# Point defects in crystals that contain tin: change in volume per atom and distance to the site's neighbours

Calculations with PBEsol in GPAW 26.7.0 were carried out for 17 point defects in crystals that contain tin. The table gives the resulting change in volume per atom and distance to the site's neighbours.

| crystal | crystal structure | defect | change in volume (%) | mean distance to neighbours (Å) |
|---|---|---|---|---|
| Si5Sn | P3m1 | B-doped, cell of 36 atoms | -2.472 | 2.23 |
| Sn4Pb2Te3Se3 | P2/m | Ga-doped, cell of 24 atoms | -2.212 | 3.02 |
| Si3Ge5Sn2 | Imm2 | 10% P | -1.155 | 2.37 |
| Ge7Sn | Cm | Si-doped, cell of 32 atoms | -0.492 | 2.44 |
| NbSn2 | Fddd | 12.5% Sb | -0.438 | 3.35 |
| SiGe2Sn | R3m | In-doped, cell of 28 atoms | -0.328 | 2.57 |
| MnPtSn | half-Heusler | Zn-doped, cell of 24 atoms | 0.392 | 2.65 |
| Si3Ge2Sn | P3m1 | 16.7% Pb | 0.458 | 2.61 |
| FeCu2SnS4 | Fmm2 | Sb-doped, cell of 32 atoms | 0.481 | 2.56 |
| Mo6SnS8 | R-3 | 6.25% Se | 0.653 | 2.49 |
| SiGe6Sn5 | P3m1 | 16.7% As | 0.896 | 2.50 |
| LiAuSn2 | P-3m1 | Cd-doped, cell of 36 atoms | 1.259 | 2.95 |
| Li2Sn5 | P4/mbm | 10% Bi | 2.002 | 3.12 |
| SiSn | P3m1 | 25% Al | 2.054 | 2.61 |
| Ni3Cu3Sn2 | P-6m2 | 16.7% Ag | 2.746 | 2.69 |
| SnGeSiC | R3m | P-doped, cell of 28 atoms | 3.742 | 2.25 |
| Si2Ge3Sn | C222 | Bi-doped, cell of 24 atoms | 4.230 | 2.73 |

The table does not suggest any clear connection between the change in volume per atom and the distance to the site's neighbours. The largest distance to the site's neighbours in the table belongs to NbSn2 with 12.5% Sb, at 3.35 Å. The smallest belongs to B-doped Si5Sn, at 2.23 Å.